Let's start with the table. It has 7 crystals of the CdI2 type, and the bulk modulus and lattice parameter c for each come from calculations with vdW-DF-C09 in SIESTA.

| crystal | bulk modulus (GPa) | c (Å) |
|---|---|---|
| PtSe2 | 64 | 5.0329 |
| PtTe2 | 61 | 5.2924 |
| VS2 | 57 | 5.6554 |
| TiS2 | 48 | 5.5527 |
| HfS2 | 46 | 5.7231 |
| ZrS2 | 44 | 5.7241 |
| SnS2 | 41 | 5.7074 |

There's a tendency here in the other direction. Where the bulk modulus is higher, the lattice parameter c is usually smaller. If you compare VS2 with TiS2, it goes against the trend. VS2 has the higher bulk modulus (57 GPa against 48 GPa), and still its lattice parameter c (5.6554 Å) is larger than that of TiS2 (5.5527 Å).

In the series TiS2 48 GPa, ZrS2 44 GPa, HfS2 46 GPa, one element is swapped for the next one down its group, but the bulk modulus doesn't follow a steady direction. Among these crystals, PtSe2 has the highest bulk modulus, 64 GPa, while SnS2 has the lowest, 41 GPa.